In this exercise we examine 15 films with (001) faces that contain silicon. The table reports their mean nearest-neighbour distance and surface energy, each calculated with SevenNet-0 as implemented in SevenNet.

```
crystal	crystal structure	film	mean nearest-neighbour distance (Å)	surface energy (J/m²)
SrSi2(001)	P4_132	8.1 Å	2.66	0.48
Sr3SiO(001)	Pnma	14.1 Å	2.66	0.25
ZrSi(001)	Pnma	7.9 Å	2.58	2.13
W2MoSi6(001)	Fmmm	20.4 Å	2.58	1.30
MoSiGe(001)	Cmcm	4.6 Å	2.49	0.94
CrMoSi2(001)	P2_1	14.1 Å	2.47	1.68
Cr2WSi6(001)	C222	19.2 Å	2.46	1.45
PtIrSi2(001)	P2_1/m	6.0 Å	2.39	0.75
MnSi(001)	P2_13	9.0 Å	2.32	1.80
NiPdSi2(001)	P2_1/m	11.7 Å	2.32	1.02
Ni2SiGe(001)	P2_1/m	5.7 Å	2.31	0.95
CoIrSi2(001)	P2_1	4.6 Å	2.31	0.81
CoNiSi2(001)	P2_1	8.8 Å	2.30	0.93
NiSi(001)	P2_13	4.5 Å	2.28	0.74
SiO2(001)	P4_12_12	5.3 Å	1.58	1.91
```

With mean nearest-neighbour distances of 2.32 Å and 2.28 Å, MnSi(001) and NiSi(001) are almost alike in this respect, yet the surface energy is 1.80 J/m² for the one and 0.74 J/m² for the other. No clear tendency links the mean nearest-neighbour distance with the surface energy in this set of crystals.